### Values of density, minimum direct gap and volume per atom calculated for crystals that contain copper

For 6 crystals that contain copper, the density, minimum direct gap and volume per atom given below were calculated with mBEEF in VASP 6.6.1.

\begin{tabular}{lrrrr}
\hline
crystal & structure & density (g/cm³) & minimum direct gap (eV) & volume per atom (Å³) \\
\hline
Al2CuAgTe4 & I-4 & 5.32 & 1.6 & 28.7 \\
AlCuS2 & P6\_3/mmc & 3.44 & 2.3 & 18.7 \\
MgCu2SiS4 & I-42m & 3.42 & 2.4 & 18.7 \\
CdCu2SiSe2S2 & Fmm2 & 4.86 & 1.2 & 20.9 \\
HfZnCu2Se4 & I-4 & 6.17 & 1.5 & 23.1 \\
AlCuS2 & I-42d & 3.47 & 2.5 & 18.5 \\
\hline
\end{tabular}

HfZnCu2Se4 has the highest density in the table, at 6.17 g/cm³, and MgCu2SiS4 the lowest, at 3.42 g/cm³. Crystals with a higher density tend to have a larger volume per atom as well. Compared with MgCu2SiS4, AlCuS2 (I-42d) has a higher density (3.47 g/cm³ against 3.42 g/cm³) but a smaller volume per atom (18.5 Å³ against 18.7 Å³), contrary to the trend. Dividing the mean atomic mass in u by the volume per atom in Å³ and multiplying by 1.6605 yields the density in g/cm³.